Calculated density of states near the Fermi level and volume per atom of crystals that contain molybdenum

Below are the density of states near the Fermi level and volume per atom of 9 crystals that contain molybdenum. All values come from SOGGA calculations run in VASP.

```
crystal           DOS within 0.2 eV of the Fermi level (states/eV per atom)  volume per atom (Å³)
TiMoCN (P4mm)                                                         0.516                   9.7
Ta3MoC4 (Pmmm)                                                        0.384                  10.7
ZrMo2CN2 (Imm2)                                                       0.397                  10.7
Mo3B2 (P4/mbm)                                                        0.479                  11.1
NbCo6Mo (P4/mmm)                                                      1.025                  11.4
Rh2WMo (P4/mmm)                                                       0.468                  14.3
Ru2WMo (P4/mmm)                                                       0.999                  14.4
Pt2WMo (P4/mmm)                                                       0.833                  14.9
Nb3Mo (Fm-3m)                                                         1.043                  16.7
```

Nb3Mo has the largest volume per atom, 16.7 Å³, while TiMoCN has the smallest, 9.7 Å³. Where the volume per atom is larger, the density of states near the Fermi level is mostly higher too. Rh2WMo departs from this pattern relative to TiMoCN. Its volume per atom is larger, 14.3 Å³ against 9.7 Å³, while its density of states near the Fermi level is lower, 0.468 states/eV per atom against 0.516 states/eV per atom. Although their volumes per atom are close (14.3 Å³ for Rh2WMo, 14.4 Å³ for Ru2WMo), the density of states near the Fermi level of Rh2WMo is 0.468 states/eV per atom and that of Ru2WMo is 0.999 states/eV per atom.